Crystals of space group Pm: Young's modulus and minimum optical phonon frequency

MACE calculations with MACE-MPA-0 provided the Young's modulus and minimum optical phonon frequency of the 12 crystals of space group Pm in the table.

<table>
<tr><th>crystal</th><th>Young's modulus (GPa)</th><th>min. optical phonon at Γ (cm⁻¹)</th></tr>
<tr><td>Zr4HfTiN6</td><td>338</td><td>100.4</td></tr>
<tr><td>ZrHfSiGe</td><td>227</td><td>94.1</td></tr>
<tr><td>AlGa3In4N8</td><td>162</td><td>66.6</td></tr>
<tr><td>Fe3Pd5</td><td>147</td><td>62.0</td></tr>
<tr><td>TiCo2PtSi4</td><td>139</td><td>95.1</td></tr>
<tr><td>NiAuPd2Si4</td><td>129</td><td>48.8</td></tr>
<tr><td>Ni3CuAg2Sn2</td><td>85</td><td>51.9</td></tr>
<tr><td>Al4In4SbAs7</td><td>66</td><td>40.6</td></tr>
<tr><td>La8Te3Se3N4</td><td>63</td><td>22.8</td></tr>
<tr><td>Mg2ZnCdS4</td><td>54</td><td>52.8</td></tr>
<tr><td>ZnCdCu2O4</td><td>53</td><td>51.9</td></tr>
<tr><td>Mg2ZnCdTe4</td><td>37</td><td>31.3</td></tr>
</table>

The Young's modulus ranges from 37 GPa for Mg2ZnCdTe4 to 338 GPa for Zr4HfTiN6. The minimum optical phonon frequency and the Young's modulus tend to increase together across the table.

Although Mg2ZnCdS4 has a higher minimum optical phonon frequency than NiAuPd2Si4 (52.8 cm⁻¹ and 48.8 cm⁻¹), its Young's modulus of 54 GPa is lower than the 129 GPa of NiAuPd2Si4. The 3 crystals that contain cadmium have a mean Young's modulus of 48 GPa, the others a mean of 151 GPa.